Below are change in volume per atom and distance to the site's neighbours of 9 point defects in crystals that contain palladium. All values were calculated in UPET with PET-OMAD-S.

```
crystal    crystal structure                                                             defect  change in volume (%)  mean distance to neighbours (Å)
PdSbSe                 P2_13                                          S-doped, cell of 24 atoms                 -0.84                             2.55
NiPdSi2               Pmc2_1                                                           12.5% Li                 -0.35                             2.60
PdPtSi2               P2_1/m  As-doped, −3% biaxial strain in the (010) plane, cell of 32 atoms                  0.76                             2.65
PdPt3Si4                  Pm                                         Au-doped, cell of 32 atoms                  0.74                             2.70
Pd                       fcc                                                           1.85% Ta                  0.19                             2.71
ScPd6Sb               P4/mmm                                         As-doped, cell of 32 atoms                 -0.84                             2.78
PdSb               NiAs type                                         Bi-doped, cell of 32 atoms                  0.57                             2.83
SrGa2CdPd               Cmme                                         Au-doped, cell of 30 atoms                 -0.99                             2.91
Ti2Pd3Si2                R3m                                          W-doped, cell of 28 atoms                  0.37                             2.93
```

W-doped Ti2Pd3Si2 has the largest distance to the site's neighbours (2.93 Å), S-doped PdSbSe the smallest distance to the site's neighbours (2.55 Å). These entries show no clear dependence of the distance to the site's neighbours on the change in volume per atom.